Band gap and electron affinity for films with (001) faces

Listed below are 8 films with (001) faces with their band gap and electron affinity. All values were calculated with rSCAN, using VASP. Crystal structures were relaxed with r2SCAN before these calculations.

| crystal | crystal structure | film | band gap (eV) | electron affinity (eV) |
|---|---|---|---|---|
| CsK2I3(001) | – | 12 Å, K at the surface | 4.07 | 1.899 |
| CdCl2(001) | Pnnm | 7.8 Å | 3.44 | 4.697 |
| NaH(001) | rock salt | 7.2 Å | 3.61 | 0.839 |
| LiScO2(001) | P4_12_12 | 9.9 Å | 3.89 | 1.402 |
| Li4HN(001) | I4_1/a | 12.3 Å | 1.17 | 1.373 |
| CsI(001) | – | 12 Å, Cs at the surface | 4.42 | 1.293 |
| GeO2(001) | P4_12_12 | 10.8 Å | 2.72 | 5.685 |
| CaCl2(001) | Pnnm | 10.3 Å | 5.67 | 1.464 |

In this set, the band gap does not follow the electron affinity in any clear way. Of the crystals listed, CaCl2(001) has the largest band gap (5.67 eV). The smallest belongs to Li4HN(001) (1.17 eV).